The table lists the minimum direct gaps of 7 crystals of three elements, calculated with PW91 in VASP 6.6.1. Structure relaxation had been done separately with PBE. The mean atomic mass is given by the composition and needs no calculation.

```
crystal           mean atomic mass (u)  minimum direct gap (eV)
CaCd2As2 (P-3m1)                  82.9                     0.20
TiBi2S6 (Fdd2)                    73.1                     1.13
MgCdO2 (P4/mmm)                   42.2                     1.92
HfTiO4 (P-4m2)                    48.4                     2.36
CsPbBr3 (Pnma)                   116.0                     2.98
Ca2Sc2O5 (Ima2)                   27.8                     3.65
Ba2HfO4 (I4/mmm)                  73.9                     3.66
```

The values of minimum direct gap span from 3.66 eV for Ba2HfO4 down to 0.20 eV for CaCd2As2. In this set, the mean atomic mass does not follow the minimum direct gap in any clear way. With a minimum direct gap of 3.65 eV, Ca2Sc2O5 is close to Ba2HfO4 at 3.66 eV. The mean atomic mass of Ca2Sc2O5, 27.8 u, differs clearly from the 73.9 u of Ba2HfO4.